For 11 crystals of space group P-6, volume per atom, formation energy and density were computed. The method was PBE, and the program was VASP. The table shows the results. No calculation is needed for the mean atomic mass. The formula gives it.

| crystal | mean atomic mass (u) | volume per atom (Å³) | formation energy (eV/atom) | density (g/cm³) |
|---|---|---|---|---|
| TaCrC2 | 64.2 | 10.635 | 0.1121 | 10.0 |
| Ta2Nb2VMoN6 | 64.9 | 11.178 | -0.9085 | 9.6 |
| Ta3Nb2VN6 | 72.0 | 11.215 | -1.1273 | 10.7 |
| ZrWN2 | 75.8 | 11.873 | -1.0030 | 10.6 |
| ZrMoO2 | 54.8 | 12.118 | -1.6242 | 7.5 |
| Co3W3Si2Ge | 95.2 | 13.003 | -0.1829 | 12.2 |
| Fe3Pt3Sb2As | 119.0 | 16.421 | 0.0886 | 12.0 |
| Y3Al3NiPd2 | 68.8 | 19.541 | -0.7750 | 5.8 |
| HgW6SiSe6 | 129.0 | 21.232 | -0.0152 | 10.1 |
| ZnW6SiTe6 | 140.2 | 23.965 | 0.1880 | 9.7 |
| LaCeBr6 | 94.8 | 32.037 | -2.0364 | 4.9 |

The volume per atom is largest for LaCeBr6 (32.037 Å³) and smallest for TaCrC2 (10.635 Å³). Where the mean atomic mass is higher, the volume per atom is mostly larger too. Compare Ta2Nb2VMoN6 and ZrMoO2. For Ta2Nb2VMoN6, the mean atomic mass is 64.9 u, for ZrMoO2 it is 54.8 u. So the mean atomic mass of Ta2Nb2VMoN6 is higher. But the volume per atom of Ta2Nb2VMoN6, 11.178 Å³, is smaller than that of ZrMoO2, 12.118 Å³. Of the crystals in the table, 3 contain tantalum. Mean volume per atom of this group: 11.009 Å³. Mean volume per atom of the others: 18.774 Å³.

Whether all these crystals can be made is not shown by this kind of calculation. Some are known only on paper.